All entries in the table below, the Young's modulus, lattice parameter a and Poisson's ratio of 8 crystals with the zinc-blende structure, are results of calculations with AM05 performed in SIESTA.

\begin{tabular}{lrrr}
\hline
crystal & Young's modulus (GPa) & a (Å) & Poisson's ratio \\
\hline
BP & 359.16 & 4.551 & 0.14 \\
InN & 130.01 & 5.029 & 0.32 \\
GaP & 133.16 & 5.472 & 0.23 \\
AlP & 116.83 & 5.489 & 0.27 \\
InP & 83.68 & 5.921 & 0.28 \\
HgS & 53.74 & 5.944 & 0.37 \\
InAs & 68.18 & 6.141 & 0.29 \\
InSb & 54.85 & 6.568 & 0.28 \\
\hline
\end{tabular}

Of the crystals in the table, BP has the highest Young's modulus, at 359.16 GPa, and HgS the lowest, at 53.74 GPa. On the whole, the Young's modulus is lower in crystals whose lattice parameter a is larger, although not in every case. The tendency breaks down for GaP and InN: GaP has the larger lattice parameter a of the two (5.472 Å against 5.029 Å), yet its Young's modulus (133.16 GPa) is higher than that of InN (130.01 GPa). No simple group trend appears in BP 359.16 GPa, AlP 116.83 GPa, GaP 133.16 GPa, InP 83.68 GPa: as one element moves down its group, the Young's modulus does not change monotonically.